The effective electron mass, volume per atom, minimum direct gap and density of 10 crystals that contain lutetium follow, all computed in VASP with PBEsol.

```
crystal,structure,electron mass (mₑ),volume per atom (Å³),minimum direct gap (eV),density (g/cm³)
LaLu2YO6,Pm,0.6,13.630,3.5,8.2
LuAlO3,P6_3/mmc,0.4,11.297,3.8,7.3
LaLuZr2O7,Imma,0.6,13.261,3.0,6.9
LiLu4AlSe8,F-43m,0.3,25.179,0.6,6.4
LuScAl2O6,P4/mmm,0.7,9.602,2.6,6.4
LiLuF4,I4_1/a,0.6,11.477,7.2,6.2
LuAlGa2Se6,R3,0.1,22.470,0.6,6.0
LuY2ScO6,I-42m,0.4,13.794,1.7,5.9
LuScSi2O7,C2/c,2.6,12.047,4.5,4.9
LuGe3H3O6,R3m,0.8,13.921,2.1,4.5
```

A larger volume per atom mostly comes with a smaller minimum direct gap. Compare LuScSi2O7 with LuScAl2O6: the volume per atom of LuScSi2O7 is larger at 12.047 Å³ (against 9.602 Å³), but its minimum direct gap of 4.5 eV is larger than the 2.6 eV of LuScAl2O6. The largest volume per atom belongs to LiLu4AlSe8 (25.179 Å³), the smallest to LuScAl2O6 (9.602 Å³). The mean volume per atom is 12.507 Å³ for the 7 crystals that contain oxygen and 19.709 Å³ for all others.